### Crystals that contain iodine: calculated volume per atom and density

Below, 13 crystals that contain iodine are listed together with their volume per atom and density, which were obtained from PBE calculations in the unnamed plane-wave code. It should be kept in mind that the mean atomic mass is given by the formula alone.

| crystal | volume per atom (Å³) | mean atomic mass (u) | density (g/cm³) |
|---|---|---|---|
| CsI (R3m) | 60.56 | 129.9 | 3.6 |
| CsI4 (F-43m) | 52.96 | 128.1 | 4.0 |
| MgAuI3 (cubic perovskite) | 36.49 | 120.4 | 5.5 |
| InAg2I3 (P6/mmm) | 57.42 | 118.5 | 3.4 |
| CaYI3 (P6_3/mmc) | 43.26 | 101.9 | 3.9 |
| AsI (rock salt) | 29.25 | 100.9 | 5.7 |
| CuI (R-3m) | 23.58 | 95.2 | 6.7 |
| NaI2 (P6_3/mmc) | 40.37 | 92.3 | 3.8 |
| Sc3I2 (R-3c) | 28.36 | 77.7 | 4.6 |
| Ni3I (Cu3Au type) | 13.91 | 75.7 | 9.0 |
| Na2I (P6/mmm) | 36.74 | 57.6 | 2.6 |
| B3I2 (Cmmm) | 23.89 | 57.2 | 4.0 |
| Si4PI (F-43m) | 18.32 | 45.0 | 4.1 |

The smallest volume per atom was calculated for Ni3I and the largest for CsI, with values of 13.91 Å³ and 60.56 Å³ respectively. A tendency is seen for the mean atomic mass to rise with the volume per atom: a larger volume per atom mostly goes with a higher mean atomic mass. An exception is found in Na2I and CuI: the volume per atom of Na2I is larger (36.74 Å³ against 23.58 Å³), yet its mean atomic mass is lower (57.6 u against 95.2 u). A further exception is found for CaYI3 and MgAuI3: the volume per atom of CaYI3 is larger (43.26 Å³ against 36.49 Å³), yet its mean atomic mass is lower (101.9 u against 120.4 u).